Fermi velocity, formation energy and degree of spin polarisation near the Fermi level across a set of crystals of three elements

For this exercise we calculated the Fermi velocity, formation energy and degree of spin polarisation near the Fermi level of 6 crystals of three elements with PBE, using GPAW, and collected the results in the table.

| crystal | mean Fermi velocity (×10⁵ m/s) | formation energy (eV/atom) | degree of spin polarisation (%) |
|---|---|---|---|
| HfVN2 (P-3m1) | 3.281 | -1.034 | 16.51 |
| CoNiRu (I4mm) | 3.225 | 0.138 | 2.19 |
| CoNiMo (I4mm) | 3.147 | 0.056 | 30.36 |
| VWSb2 (P-3m1) | 2.870 | 0.324 | 33.55 |
| CaCoO2 (P4/mmm) | 2.807 | -1.828 | 76.17 |
| ZnCuO2 (P3m1) | 2.031 | -0.861 | 40.19 |

The degree of spin polarisation near the Fermi level is highest for CaCoO2, at 76.17 %, and lowest for CoNiRu, at 2.19 %. Crystals with a higher Fermi velocity mostly have a lower degree of spin polarisation near the Fermi level, although this is a tendency rather than a strict rule. The tendency does not hold for HfVN2 and CoNiRu. The Fermi velocity of HfVN2 is higher, 3.281 ×10⁵ m/s against 3.225 ×10⁵ m/s, but its degree of spin polarisation near the Fermi level, 16.51 %, is higher than that of CoNiRu, 2.19 %.